A table of elastic constant C12, Young's modulus and volume per atom for crystals that contain aluminium

To get a feel for how such data can be read, we start from a table of 9 crystals that contain aluminium. Their elastic constant C12, Young's modulus and volume per atom were calculated with r2SCAN in the unnamed code.

```json
[
  {"crystal": "BaAlGe (P-6m2)", "C12 (GPa)": 27.47, "Young's modulus (GPa)": 89, "volume per atom (Å³)": 28.483},
  {"crystal": "Al2HgTe4 (P-42m)", "C12 (GPa)": 34.73, "Young's modulus (GPa)": 44, "volume per atom (Å³)": 32.848},
  {"crystal": "La3AlN (Pm-3m)", "C12 (GPa)": 35.08, "Young's modulus (GPa)": 112, "volume per atom (Å³)": 26.510},
  {"crystal": "GaAlP2 (P3m1)", "C12 (GPa)": 57.55, "Young's modulus (GPa)": 133, "volume per atom (Å³)": 20.426},
  {"crystal": "TiAl2Rh (P-6m2)", "C12 (GPa)": 78.18, "Young's modulus (GPa)": 197, "volume per atom (Å³)": 15.237},
  {"crystal": "ThAl4C4 (I4/m)", "C12 (GPa)": 92.27, "Young's modulus (GPa)": 279, "volume per atom (Å³)": 12.516},
  {"crystal": "Ga3AlN4 (R-3m)", "C12 (GPa)": 132.92, "Young's modulus (GPa)": 425, "volume per atom (Å³)": 9.092},
  {"crystal": "AlBO3 (R-3c)", "C12 (GPa)": 149.86, "Young's modulus (GPa)": 375, "volume per atom (Å³)": 7.913},
  {"crystal": "AlCuWMo (F-43m)", "C12 (GPa)": 194.62, "Young's modulus (GPa)": 145, "volume per atom (Å³)": 14.604}
]
```

The volume per atom and the Young's modulus generally move in opposite directions here: where the volume per atom is larger, the Young's modulus is usually lower. The comparison of TiAl2Rh with AlCuWMo goes against the trend. Although TiAl2Rh has the larger volume per atom of the two, 15.237 Å³ rather than 14.604 Å³, its Young's modulus is higher: 197 GPa against 145 GPa. If we sort the table by volume per atom, Al2HgTe4 comes out on top with 32.848 Å³, and AlBO3 sits at the bottom with 7.913 Å³.